## Record of density, shear modulus, bulk modulus and volume per atom for crystals that contain gold

Calculated values of density, shear modulus, bulk modulus and volume per atom for 9 crystals that contain gold are given below. All runs used PET-OMat-S in UPET 0.3.1.

| crystal | structure | density (g/cm³) | shear modulus (GPa) | bulk modulus (GPa) | volume per atom (Å³) |
|---|---|---|---|---|---|
| LiAuI2 | R3m | 5.591 | 6.2 | 21.4 | 33.985 |
| InAu2Sb3 | Imm2 | 8.362 | 11.2 | 55.3 | 28.929 |
| Sc4Au4Ge3Sn | P-43m | 8.477 | 35.9 | 90.8 | 21.291 |
| In6Ni4CuAu | Immm | 8.771 | 37.2 | 94.8 | 18.683 |
| Cu2AuSn | P4/mmm | 11.373 | 20.1 | 104.1 | 16.162 |
| AgAu3 | Cu3Au type | 16.226 | 17.6 | 122.5 | 17.878 |
| Fe3CoAuPd | Amm2 | 10.977 | 66.0 | 127.6 | 13.359 |
| AgAuPt | C2/c | 16.300 | 34.1 | 146.1 | 16.976 |
| AlAuIr3B7 | Pm | 11.338 | 35.3 | 214.8 | 10.695 |

AlAuIr3B7 came out with the highest bulk modulus (214.8 GPa), while LiAuI2 had the lowest bulk modulus (21.4 GPa). The table showed a tendency for the volume per atom to be smaller in crystals whose bulk modulus was higher. One case ran the other way: AgAu3, with the higher bulk modulus (122.5 GPa against 104.1 GPa for Cu2AuSn), had a volume per atom of 17.878 Å³, larger than the 16.162 Å³ of Cu2AuSn. These calculations did not show whether all of these crystals can be made. Some of them exist only on paper.